### Calculated band gap, ionisation energy and electron affinity for films that contain selenium

The table below lists the band gap, ionisation energy and electron affinity of 8 films that contain selenium. I calculated all values with BEEF-vdW in VASP. I used crystal structures that had already been relaxed with HSE06.

```
crystal            crystal structure    film  band gap (eV)  ionisation energy (eV)  electron affinity (eV)
Sr5TeSe4(001)                   I4/m   9.4 Å           2.37                    4.74                     2.4
Mg2Cd3Te3Se2(010)                 Cm   4.5 Å           2.28                    5.95                     3.7
SrAlGaSe4(101)                P4/nbm   4.8 Å           2.21                    5.83                     3.6
Zn4CdTe4Se(100)                 Imm2   4.3 Å           2.18                    5.69                     3.5
SnPb4TeSe4(010)                  R3m   8.7 Å           0.94                    4.73                     3.8
Ba2HfSe4(100)                 I4/mmm  12.8 Å           0.78                    4.66                     3.9
InHgPSe(11-20)                   R3m  12.6 Å           0.72                    5.56                     4.8
Pb2TeSe(010)                    C2/m  11.1 Å           0.29                    4.75                     4.5
```

The electron affinity and the band gap largely move against each other: the larger the one, the smaller the other, as a rule. Mg2Cd3Te3Se2(010) and Zn4CdTe4Se(100) break the pattern. With 3.7 eV, Mg2Cd3Te3Se2(010) has the larger electron affinity (against 3.5 eV for Zn4CdTe4Se(100)), while its band gap of 2.28 eV is larger than the 2.18 eV of Zn4CdTe4Se(100).